**Table: density of states near the Fermi level and change in volume per atom for point defects in crystals that contain palladium**

We calculate density of states near the Fermi level and change in volume per atom for 8 point defects in crystals that contain palladium with LDA, using the unnamed plane-wave code, and list them below.

| crystal | crystal structure | defect | DOS within 0.4 eV of the Fermi level (states/eV per atom) | change in volume (%) |
|---|---|---|---|---|
| PdPtSi2 | Pmc2_1 | Bi-doped, cell of 32 atoms | 0.3 | 3.2 |
| Co2Ni2Pd | I4mm | Ag-doped, cell of 25 atoms | 1.2 | 2.2 |
| LaPd2As2 | I4/mmm | Cd-doped, cell of 25 atoms | 0.4 | 1.8 |
| CoPdIr2Si8 | Cmmm | Pt-doped, cell of 24 atoms | 0.2 | 0.4 |
| Co3Pd | Pmm2 | 4.17% Cu | 0.9 | 0.3 |
| NiPdSi | P-62m | Cu-doped, cell of 27 atoms | 0.4 | 0.1 |
| CoNiPd2Ge4 | Pm | 12.5% Ga | 0.3 | -0.3 |
| La7PdRuTe2 | Cm | 16.7% Cl | 1.0 | -1.5 |

Sorted by change in volume per atom, the crystals show no clear pattern in density of states near the Fermi level. At the top in change in volume per atom stands Bi-doped PdPtSi2 with 3.2 %, at the bottom La7PdRuTe2 with 16.7% Cl with -1.5 %.